Results for crystals that contain titanium, mean nearest-neighbour distance, band gap, density and formation energy

For 16 crystals that contain titanium I computed the mean nearest-neighbour distance, band gap, density and formation energy with PW91 in SIESTA 5.4.2, and the results are collected in the table below.

| crystal | structure | mean nearest-neighbour distance (Å) | band gap (eV) | density (g/cm³) | formation energy (eV/atom) |
|---|---|---|---|---|---|
| Sr2TiIrS6 | I4/m | 2.5191 | 0.00 | 4.8 | -1.3253 |
| TiIrRu2Si4 | Pm | 2.4888 | 0.00 | 8.2 | -0.4840 |
| TiZn | CsCl type | 2.7129 | 0.00 | 6.1 | -0.1816 |
| BaSrTi2O6 | P4/mmm | 2.1529 | 1.74 | 5.5 | -3.3259 |
| CaTi2PbSO5 | Amm2 | 2.0379 | 1.79 | 5.0 | -2.5979 |
| HfTi2Pb3O9 | Pmm2 | 2.0523 | 2.21 | 8.4 | -2.5050 |
| Ti3Co3Si2Ge | P-6 | 2.4269 | 0.00 | 6.2 | -0.7100 |
| Zr2HfTiSi8 | Amm2 | 2.5645 | 0.00 | 5.4 | -0.5832 |
| ZrTiO4 | I4_1/a | 1.9098 | 3.10 | 5.1 | -3.4475 |
| Li4ZrTi3 | I4mm | 2.8679 | 0.00 | 2.9 | 0.1068 |
| Ti5Sn3 | P6_3/mcm | 2.7618 | 0.00 | 6.4 | -0.3241 |
| TiTa2WO8 | Pm | 2.0017 | 0.00 | 8.7 | -2.6233 |
| Ba2ZrTiO6 | Fm-3m | 2.1951 | 2.27 | 6.1 | -3.4650 |
| Sr2ZrTiO6 | P4/mbm | 2.1362 | 1.93 | 5.2 | -3.4035 |
| Sr2ZrTiO6 | P4/mcc | 2.1309 | 2.51 | 5.2 | -3.3927 |
| BaTiO3 | R3m | 2.0627 | 2.47 | 5.8 | -3.3134 |

As a rough rule in this table, the mean nearest-neighbour distance is larger for crystals whose formation energy is higher, although not every pair follows it. The trend breaks for CaTi2PbSO5 relative to Ba2ZrTiO6, where a higher formation energy (-2.5979 eV/atom rather than -3.4650 eV/atom) comes with a mean nearest-neighbour distance that is smaller, namely 2.0379 Å rather than 2.1951 Å.

The same happens with HfTi2Pb3O9 and BaSrTi2O6, where HfTi2Pb3O9 has a higher formation energy of -2.5050 eV/atom against -3.3259 eV/atom for BaSrTi2O6 and still ends up with a smaller mean nearest-neighbour distance, 2.0523 Å as opposed to 2.1529 Å. Li4ZrTi3 has the largest mean nearest-neighbour distance in the table at 2.8679 Å, while ZrTiO4 has the smallest at 1.9098 Å.